**Sheets that contain zirconium compared by band gap, electron affinity and ionisation energy**

Below are 6 sheets that contain zirconium with their band gap, electron affinity and ionisation energy. The values come from LDA calculations in PySCF 2.15.1. All structures were first relaxed using PBE+D3(BJ).

| crystal | form | band gap (eV) | electron affinity (eV) | ionisation energy (eV) |
|---|---|---|---|---|
| ZrS2 | turned 180°, S over S | 0.8 | 5.92 | 6.7 |
| ZrSeS | turned 180°, S over Se | 0.4 | 5.60 | 6.0 |
| ZrSe2 | single layer | 0.3 | 5.46 | 5.7 |
| ZrHfSe4 | 2 layers | 0.3 | 5.44 | 5.7 |
| ZrNCl | 2 layers | 1.7 | 5.25 | 7.0 |
| ZrBrN | parallel, Br over N | 1.5 | 5.02 | 6.5 |

There is a general tendency for the ionisation energy to increase with the band gap. The tendency does not hold for ZrBrN and ZrS2. Although ZrBrN has the larger band gap of the two (1.5 eV, 0.8 eV), its ionisation energy of 6.5 eV is lower than the 6.7 eV of ZrS2. Crystals that contain selenium (3 of them) have an average band gap of 0.3 eV, and the others one of 1.3 eV.